### Crystals of space group I-42m: density and maximum zone-centre phonon frequency without LO shift

The table lists the density and maximum zone-centre phonon frequency without LO shift of 13 crystals of space group I-42m, as calculated with SevenNet-l3i5 in SevenNet.

```
crystal	density (g/cm³)	max. phonon at Γ, no LO shift (cm⁻¹)
HfAl2PbO6	8.5	712
BaSrHf2O6	7.8	790
Al2SnPbO6	7.3	707
BaHfAl2O6	7.1	672
SrHfAl2O6	6.7	729
CaHfAl2O6	6.2	763
LaScGa2O6	6.2	717
BaSrZr2O6	5.6	776
BaSc2ZrO6	5.2	698
HfSn3S8	4.9	360
Zr3HfS8	4.6	360
CaSc2ZrO6	4.2	748
Na3NbO8	3.0	938
```

When one element is replaced by the next one down its group, the maximum zone-centre phonon frequency without LO shift falls at each step: CaHfAl2O6 763 cm⁻¹, SrHfAl2O6 729 cm⁻¹, BaHfAl2O6 672 cm⁻¹. No clear relation between maximum zone-centre phonon frequency without LO shift and density is seen in this table. The maximum zone-centre phonon frequency without LO shift of HfAl2PbO6, 712 cm⁻¹, is close to that of LaScGa2O6, 717 cm⁻¹. The density, however, is 8.5 g/cm³ for HfAl2PbO6 and 6.2 g/cm³ for LaScGa2O6.